**Crystals with the Heusler structure, calculated Fermi velocity and density of states near the Fermi level**

The Fermi velocity and density of states near the Fermi level of 10 crystals with the Heusler structure were calculated with PW91, using FLEUR, and are given in the table. Geometries come from an earlier relaxation with PBE. The mean atomic mass is fixed by the formula and is not a result of the runs.

| crystal | mean Fermi velocity (×10⁵ m/s) | DOS within 0.2 eV of the Fermi level (states/eV per atom) | mean atomic mass (u) |
|---|---|---|---|
| YInAu2 | 8.321 | 0.4 | 149 |
| MnInNi2 | 4.660 | 0.7 | 72 |
| ScInCu2 | 6.029 | 0.4 | 72 |
| Li2MgSn | 7.937 | 0.2 | 39 |
| TiAlRu2 | 3.308 | 0.9 | 69 |
| NiAg2Sn | 5.975 | 0.5 | 98 |
| Ag2AuSn | 10.718 | 0.3 | 133 |
| Al2RhIr | 4.405 | 0.3 | 87 |
| AlRu2Mo | 2.401 | 1.0 | 81 |
| MnGaCo2 | 1.936 | 0.6 | 61 |

- On the whole, density of states near the Fermi level runs against Fermi velocity: the higher the Fermi velocity, the lower the density of states near the Fermi level, with exceptions.
- YInAu2 and Al2RhIr go against this: YInAu2 has the higher Fermi velocity (8.321 ×10⁵ m/s against 4.405 ×10⁵ m/s) but the higher density of states near the Fermi level (0.4 states/eV per atom against 0.3 states/eV per atom).
- Density of states near the Fermi level is highest for AlRu2Mo (1.0 states/eV per atom) and lowest for Li2MgSn (0.2 states/eV per atom).
- For the 3 crystals that contain aluminium, mean density of states near the Fermi level is 0.7 states/eV per atom. For all others it is 0.4 states/eV per atom.